Calculations with DD-r2SCANH in the unnamed plane-wave code give the minimum direct gaps of the 8 crystals of space group I4_1/amd shown in the table. All structures had been relaxed with r2SCAN before these calculations were made. The mean atomic mass column is derived from the formula of each crystal, not calculated.

```json
[
  {"crystal": "HfCdN2", "mean atomic mass (u)": 79.7, "minimum direct gap (eV)": 2.813},
  {"crystal": "MgHfN2", "mean atomic mass (u)": 57.7, "minimum direct gap (eV)": 2.030},
  {"crystal": "BiVO4", "mean atomic mass (u)": 54.0, "minimum direct gap (eV)": 4.230},
  {"crystal": "LuVO4", "mean atomic mass (u)": 48.3, "minimum direct gap (eV)": 5.455},
  {"crystal": "LaVO4", "mean atomic mass (u)": 42.3, "minimum direct gap (eV)": 5.710},
  {"crystal": "ZrO2", "mean atomic mass (u)": 41.1, "minimum direct gap (eV)": 6.894},
  {"crystal": "YVO4", "mean atomic mass (u)": 34.0, "minimum direct gap (eV)": 5.573},
  {"crystal": "ScVO4", "mean atomic mass (u)": 26.6, "minimum direct gap (eV)": 4.898}
]
```

Of all entries, ZrO2 has the largest minimum direct gap (6.894 eV) and MgHfN2 the smallest (2.030 eV). In general, the higher the mean atomic mass, the smaller the minimum direct gap, although the trend is not strict. An exception: LaVO4 has a higher mean atomic mass than ScVO4 (42.3 u and 26.6 u), but the minimum direct gap of LaVO4, 5.710 eV, is larger than that of ScVO4, 4.898 eV. Consider ScVO4 4.898 eV, YVO4 5.573 eV, LaVO4 5.710 eV. Only one element is exchanged, each time for the next one down the group, and the minimum direct gap rises every time.